Work function, density of states near the Fermi level and surface energy of films with (100) faces that contain phosphorus

The table lists work function, density of states near the Fermi level and surface energy for 11 films with (100) faces that contain phosphorus. All values were calculated with PBEsol in SIESTA.

| crystal | crystal structure | film | work function (eV) | DOS within 0.2 eV of the Fermi level (states/eV per atom) | surface energy (J/m²) |
|---|---|---|---|---|---|
| In2BAsP2(100) | I-4m2 | 7.6 Å | 4.534 | 0.18 | 0.49 |
| SrSnP(100) | P4/nmm | 6.5 Å | 3.094 | 0.23 | 0.79 |
| NiSi2P3(100) | Imm2 | 10.5 Å | 5.251 | 0.41 | 1.05 |
| YCuAsP(100) | P4/nmm | 5.7 Å | 4.236 | 0.60 | 1.65 |
| CaCoNiP2(100) | I-4m2 | 5.7 Å | 3.645 | 0.71 | 1.65 |
| CaCo2P2(100) | I4/mmm | 7.6 Å | 3.970 | 0.53 | 1.72 |
| MoP2(100) | C2/m | 14.7 Å | 4.643 | 0.31 | 1.79 |
| ZrCuSiP(100) | P4/nmm | 5.3 Å | 4.480 | 0.63 | 2.24 |
| Mn2CoNiP2(100) | Pmn2_1 | 6.8 Å | 4.365 | 0.72 | 2.49 |
| WP(100) | I4_1md | 8.0 Å | 4.839 | 0.48 | 2.69 |
| MnCo2WP2(100) | Pmn2_1 | 7.1 Å | 4.653 | 0.90 | 2.78 |

The surface energy and the density of states near the Fermi level tend to increase together in this table. Compare WP(100) with CaCoNiP2(100). The surface energy is 2.69 J/m² for WP(100) and 1.65 J/m² for CaCoNiP2(100). The density of states near the Fermi level is 0.48 states/eV per atom for WP(100) and 0.71 states/eV per atom for CaCoNiP2(100), so WP(100) has the lower density of states near the Fermi level despite its higher surface energy.